This table holds calculated values for 10 crystals of space group R3m. It gives their formation energies. PBEsol in SIESTA was used. The column for mean atomic mass follows directly from each formula.

```
crystal     mean atomic mass (u)  formation energy (eV/atom)
Hf4TeS7                       89                     −1.5900
TiCdAs2                       78                     −0.1145
Lu4TeSeC2                    116                     −0.5164
In5Sb4As                     114                     −0.0867
In5Sb2As3                    104                     −0.1449
BiFeO3                        63                     −1.2706
In5Sb3As2                    109                     −0.1143
GaIn4As4P                     86                     −0.2246
Mn2CdNiSb2                    87                      0.2651
Hg5Te3Se2                    154                     −0.1810
```

No clear tendency connects the mean atomic mass with the formation energy in these crystals.